## Minimum direct gaps of crystals with the wurtzite structure

This table holds calculated values for 7 crystals with the wurtzite structure. It gives their minimum direct gaps. HSE06 in the unnamed plane-wave code was used. The structures come from an earlier relaxation with PBE. Note on the mean atomic mass: it is taken from the formula. It was not calculated.

| crystal | minimum direct gap (eV) | mean atomic mass (u) |
|---|---|---|
| InAs | 0.2 | 94.9 |
| AlSb | 1.6 | 74.4 |
| GaP | 2.1 | 50.3 |
| CuCl | 2.4 | 49.5 |
| GaN | 2.9 | 41.9 |
| AlN | 5.4 | 20.5 |
| SiC | 5.0 | 20.0 |

The minimum direct gap and the mean atomic mass tend to move in opposite directions. A larger minimum direct gap mostly goes with a lower mean atomic mass. Compare AlN and SiC. AlN has a larger minimum direct gap, 5.4 eV against 5.0 eV. Yet its mean atomic mass is higher, 20.5 u against 20.0 u. The largest value of the minimum direct gap is 5.4 eV, for AlN. The smallest is 0.2 eV, for InAs.